### Calculated elastic constant C11 and elastic constant C44 of crystals of space group P4/nmm

Here we compare 20 crystals of space group P4/nmm by their elastic constant C11 and elastic constant C44. The values are not measured but calculated, with PET-OMat-S in UPET.

```
crystal,C11 (GPa),C44 (GPa)
ThAsTe,120,41
TaNbN,372,69
Cu3Mo2,290,15
TaNi,260,97
VSiGe,215,149
ZnCr4Ga,162,68
MnAuAs,102,3
NbSiP,304,86
ThInTe,96,32
LiCdBi,53,0
NaMgAs,72,15
SrClF,83,23
ScTiSi,139,52
CsLiCl2,27,5
TaRuN,493,137
TiNbCu,177,29
ThBiTe,96,25
Co2Sb,130,36
ThSbTe,110,32
LiMgAs,119,48
```

The elastic constant C44 ranges from 0 GPa for LiCdBi to 149 GPa for VSiGe. On the whole, the elastic constant C44 is higher where the elastic constant C11 is higher, though the tendency is not without exceptions. An exception is Cu3Mo2: its elastic constant C11 is higher than that of LiMgAs (290 GPa against 119 GPa), yet its elastic constant C44 is lower (15 GPa against 48 GPa). In the series ThAsTe 41 GPa, ThSbTe 32 GPa, ThBiTe 25 GPa, only one element changes, moving down its group, and the elastic constant C44 falls at each step.